### Computed density, volume per atom and maximum atomic spin moment for crystals of space group P-6m2

The table below lists the calculated density, volume per atom and maximum atomic spin moment of 7 crystals of space group P-6m2. All values were obtained with LDA in the unnamed code.

| crystal | density (g/cm³) | volume per atom (Å³) | max. spin moment of an atom (μB) |
|---|---|---|---|
| ZrReS4 | 5.97 | 18.808 | 0.00 |
| ZrVS4 | 4.09 | 18.308 | 0.37 |
| TaReW2S8 | 7.92 | 17.310 | 0.00 |
| TiReS4 | 5.85 | 17.128 | 0.00 |
| ReW2MoS8 | 7.40 | 16.942 | 0.00 |
| NiAu2Pt | 18.35 | 14.655 | 0.31 |
| Co2Pd2SiGe | 9.69 | 12.318 | 0.30 |

The values of the density span from 4.09 g/cm³, found for ZrVS4, to 18.35 g/cm³, found for NiAu2Pt. The density and the volume per atom largely run against each other, so a higher density mostly comes with a smaller volume per atom.

An exception is ZrReS4: its density is higher than that of ZrVS4 (5.97 g/cm³ against 4.09 g/cm³), yet its volume per atom is larger (18.808 Å³ against 18.308 Å³). The higher density of ZrReS4 compared with ZrVS4, despite its larger volume per atom, follows from its mean atomic mass of 68 u, which exceeds the 45 u of ZrVS4.

Volumes from LDA tend to be slightly smaller than measured values, which makes the resulting densities slightly too high.